Crystals that contain aluminium and their mean nearest-neighbour distance and formation energy

Below are 11 crystals that contain aluminium. For each, the mean nearest-neighbour distance and formation energy are given. The values come from PET-OMat-S+D3(BJ) calculations in UPET 0.3.1.

```
crystal         structure  mean nearest-neighbour distance (Å)  formation energy (eV/atom)
YAl5N6              P-3m1                                2.068                     −1.3574
Y2AlGaN4              R3m                                2.233                     −1.1813
AlB5N6               Amm2                                1.474                     −1.0689
AlB3N4               Imm2                                1.500                     −0.8959
Al2GaIn3Se3S3          Cm                                2.489                     −0.6093
Al2In3N5               Cm                                1.971                     −0.5931
Al4Ga3InAs2P6          Pm                                2.376                     −0.4214
Al2GaInAsP3            Pm                                2.392                     −0.3859
AlGa3As2P2             Cm                                2.382                     −0.3753
MgZn2Al3Sb3Te3         Cm                                2.651                     −0.2707
Al2GaSb2P            P3m1                                2.506                     −0.1617
```

Al2GaSb2P has the highest formation energy in the table, −0.1617 eV/atom. YAl5N6 has the lowest formation energy, −1.3574 eV/atom. As a rule, the formation energy is higher where the mean nearest-neighbour distance is larger. The rule is not strict.

Compare YAl5N6 and AlB5N6. The mean nearest-neighbour distance of YAl5N6 is larger: 2.068 Å against 1.474 Å. But its formation energy is lower: −1.3574 eV/atom against −1.0689 eV/atom. For the 5 crystals that contain nitrogen, the formation energy averages −1.0193 eV/atom. The remaining crystals average −0.3707 eV/atom.